Calculated mean nearest-neighbour distance and maximum atomic spin moment for crystals of space group P2_1/c

Here are 7 crystals of space group P2_1/c with their mean nearest-neighbour distance and maximum atomic spin moment. These values come from PBEsol calculations run in GPAW.

| crystal | mean nearest-neighbour distance (Å) | max. spin moment of an atom (μB) |
|---|---|---|
| MnTeSe | 2.469 | 3.14 |
| TiMnS4 | 2.296 | 1.76 |
| Na2CuF4 | 2.024 | 0.71 |
| CoNiF4 | 1.991 | 2.56 |
| TaFeO4 | 1.981 | 3.92 |
| CrF2 | 1.965 | 3.46 |
| HfVO4 | 1.944 | 0.97 |

There is no clear trend linking maximum atomic spin moment and mean nearest-neighbour distance among the entries here.